The table below lists the defect formation energy and maximum shift of a host atom of 8 hydrogen interstitials, all calculated with PBEsol in GPAW.

| crystal | crystal structure | defect | defect formation energy (eV) | max. shift of a host atom (Å) |
|---|---|---|---|---|
| ZrSi | Cmcm | H interstitial, cell of 25 atoms | -0.043 | 0.056 |
| HfTiSi2 | Pmc2_1 | H interstitial, cell of 33 atoms | 0.021 | 0.059 |
| WSi2 | I4/mmm | H interstitial, cell of 28 atoms | 1.446 | 0.151 |
| TiSi3C4 | R3m | H interstitial, cell of 33 atoms | 0.565 | 0.162 |
| BeSe | zinc blende | H interstitial, cell of 55 atoms | 2.506 | 0.515 |
| SiGe3Sn2N8 | Pm | H interstitial, cell of 29 atoms | 0.884 | 0.700 |
| SiGe | Imm2 | H interstitial, cell of 33 atoms | 0.881 | 0.743 |
| Al2TeC | R3m | H interstitial, cell of 29 atoms | -0.173 | 0.833 |

If we compare the maximum shift of a host atom with the defect formation energy, no clear pattern emerges from these crystals. The maximum shift of a host atom ranges from 0.056 Å for the H interstitial in ZrSi up to 0.833 Å for the H interstitial in Al2TeC.